## The surface energy, mean nearest-neighbour distance and work function of films that contain nitrogen

Here are 10 films that contain nitrogen with their surface energy, mean nearest-neighbour distance and work function. None of these numbers were measured. They come from r2SCAN calculations run in VASP.

| crystal | crystal structure | film | surface energy (J/m²) | mean nearest-neighbour distance (Å) | work function (eV) |
|---|---|---|---|---|---|
| YSc4N5(100) | C2/m | 4.6 Å | 3.419 | 2.030 | 3.697 |
| Nb3CN2(010) | Amm2 | 18.3 Å | 3.230 | 2.069 | 4.285 |
| TaNbN2(010) | Pmm2 | 4.4 Å | 3.363 | 2.110 | 4.074 |
| HfMoN2(11-20) | P-6m2 | 8.8 Å | 2.336 | 2.119 | 4.120 |
| Zr2HfTi3N6(100) | C2/m | 14.0 Å | 2.645 | 2.121 | 2.663 |
| ZrHf2TiN4(010) | C2/m | 4.7 Å | 3.000 | 2.156 | 3.332 |
| Hf2CN(11-20) | R-3m | 8.1 Å | 3.416 | 2.175 | 3.166 |
| Hf4NbC3N2(010) | Imm2 | 9.0 Å | 1.726 | 2.182 | 2.914 |
| ZrN(001) | rock salt | 11.4 Å | 1.558 | 2.254 | 2.180 |
| La2BiN(100) | P4/nmm | 7.2 Å | 0.953 | 2.586 | 2.869 |

In most cases, the crystal with the larger mean nearest-neighbour distance has the smaller work function. The tendency does not hold for HfMoN2(11-20) and YSc4N5(100). With 2.119 Å against 2.030 Å, HfMoN2(11-20) has the larger mean nearest-neighbour distance, but with 4.120 eV against 3.697 eV, its work function is larger.

TaNbN2(010) and Zr2HfTi3N6(100) have nearly the same mean nearest-neighbour distance, 2.110 Å and 2.121 Å. Their work function differs clearly, though: 4.074 eV against 2.663 eV. At the top for mean nearest-neighbour distance stands La2BiN(100), with 2.586 Å. At the bottom stands YSc4N5(100), with 2.030 Å.